In LAMMPS, we ran Tersoff calculations on 6 crystals of space group P-4m2. The table holds the resulting lattice parameters a. The mean atomic mass follows from the formula of each crystal, so it is not a calculated result.

| crystal | a (Å) | mean atomic mass (u) |
|---|---|---|
| Si11Ge | 3.856 | 31.80 |
| Si7Ge | 3.863 | 33.65 |
| SiGe7 | 3.981 | 67.06 |
| Si3Ge | 3.883 | 39.22 |
| SiGe3 | 3.961 | 61.49 |
| Si3C | 3.401 | 24.07 |

Every crystal has the same rank in mean atomic mass as in lattice parameter a. Of all crystals in the table, SiGe7 has the largest lattice parameter a (3.981 Å), and Si3C has the smallest lattice parameter a (3.401 Å).